Calculated minimum direct gaps of crystals that contain silicon

Calculations with HSE06 in the unnamed code give the minimum direct gaps of the 9 crystals that contain silicon listed here. All structures used here had previously been relaxed with PBE. Unlike the other columns, the mean atomic mass is not calculated but taken from the formula of each crystal.

| crystal | structure | mean atomic mass (u) | minimum direct gap (eV) |
|---|---|---|---|
| Si3GeO8 | C2 | 24 | 6.5 |
| Mg4SiGeO8 | I-4 | 23 | 5.3 |
| Hf3Si3N8 | P-6 | 52 | 3.5 |
| Ti3Si3N8 | P-6 | 24 | 3.3 |
| Zr3Si3N8 | P-6 | 34 | 3.2 |
| VCoSi | half-Heusler | 46 | 2.0 |
| RuSi | P2_13 | 65 | 0.9 |
| Si4Ge5Sn | I-4m2 | 59 | 0.8 |
| SiSn | wurtzite | 73 | 0.7 |

- Of the crystals in the table, Si3GeO8 has the largest minimum direct gap at 6.5 eV, and SiSn has the smallest, at 0.7 eV.
- There is a tendency for the mean atomic mass to be lower where the minimum direct gap is larger.
- Hf3Si3N8 and Zr3Si3N8 go against this tendency. The minimum direct gap of Hf3Si3N8 is larger (3.5 eV against 3.2 eV), while its mean atomic mass is higher: 52 u against 34 u.
- Taking the 3 crystals that contain germanium as a group, their mean minimum direct gap is 4.2 eV. The remaining crystals average 2.3 eV.